The table below lists the volume per atom and elastic constant C11 of 11 crystals that contain boron, all calculated with rev-vdW-DF2 in VASP.

```
crystal    structure  volume per atom (Å³)  C11 (GPa)
BN             P-6m2                   8.8        889
BN       zinc blende                   5.9        785
B4PN3          P-6m2                  10.7        611
B2SbN3      P6_3/mcm                  10.8        571
BP               R3m                  15.9        405
BP             P-6m2                  16.0        404
GaBAsN         P-6m2                  16.2        371
BSbN2          P-3m1                  14.0        360
B3PN2            R32                  12.5        350
BAs            P-6m2                  18.3        336
B3SbN2           R32                  14.6        280
```

In most cases, the crystals with a higher elastic constant C11 show a smaller volume per atom. Counterexample: BP (R3m), elastic constant C11 405 GPa, volume per atom 15.9 Å³, against B3PN2, elastic constant C11 350 GPa, volume per atom 12.5 Å³. The elastic constant C11 is higher for BP (R3m), the volume per atom larger. At the top end of the elastic constant C11 range sits BN (P-6m2) with 889 GPa, and at the bottom end sits B3SbN2 with 280 GPa.